Mean nearest-neighbour distance and surface energy across a set of films that contain oxygen

In the following table, 8 films that contain oxygen are compared by their mean nearest-neighbour distance and surface energy. These values come from calculations with SevenNet-0 in SevenNet.

| crystal | crystal structure | film | mean nearest-neighbour distance (Å) | surface energy (J/m²) |
|---|---|---|---|---|
| TiSiO4(010) | Cmmm | 6.4 Å | 1.79 | 0.625 |
| Ti2N2O(110) | Cmc2_1 | 5.1 Å | 1.82 | 0.924 |
| CaLaAlO4(100) | I4mm | 9.3 Å | 2.02 | 1.167 |
| GeO2(010) | Pbcn | 13.5 Å | 1.86 | 1.169 |
| LiTaO3(11-20) | R3c | 7.8 Å | 1.91 | 1.190 |
| TaNO(001) | P2_1/c | 5.2 Å | 1.92 | 1.239 |
| ScAlO3(11-20) | R3c | 10.1 Å | 1.90 | 1.395 |
| SiO2(010) | Pna2_1 | 7.1 Å | 1.59 | 1.891 |

Comparing the mean nearest-neighbour distance with the surface energy does not show a clear pattern in this table. Among these crystals, the surface energy is highest for SiO2(010) (1.891 J/m²) and lowest for TiSiO4(010) (0.625 J/m²).